Collected here are the density of states near the Fermi level and work function of 10 films that contain germanium, as obtained from RPBE calculations in SIESTA 5.4.2. All calculations start from structures relaxed earlier with PBE.

```
crystal           crystal structure                    film  DOS within 0.2 eV of the Fermi level (states/eV per atom)  work function (eV)
Pt6Si3GeSn2(100)                  –  8 Å, Sn at the surface                                                      0.360                 4.1
Ta5Ge2As3(100)                    –  9 Å, Ge at the surface                                                      0.651                 4.2
Pt2SiGe(010)                 P2_1/m                   7.4 Å                                                      0.384                 4.5
Ni2SiGe(010)                 P2_1/m                   6.8 Å                                                      0.439                 4.3
CoNiSiGe(010)                P2_1/m                   4.9 Å                                                      0.621                 4.3
ScTaGe4(110)                   F222                   8.9 Å                                                      0.532                 3.5
NiPdGe(100)                  P4/nmm                   9.1 Å                                                      0.381                 4.3
CoGe(110)                      C2/m                   7.1 Å                                                      0.753                 4.4
NiPtGe2(010)                 Pmn2_1                   5.6 Å                                                      0.606                 4.3
Pd2Pt6Si3Ge(100)                  –  8 Å, Pd at the surface                                                      0.599                 4.8
```

Within this set, the work function and the density of states near the Fermi level do not follow each other in any clear way. Pd2Pt6Si3Ge(100) has the largest work function in the table, 4.8 eV, and ScTaGe4(110) the smallest work function, 3.5 eV.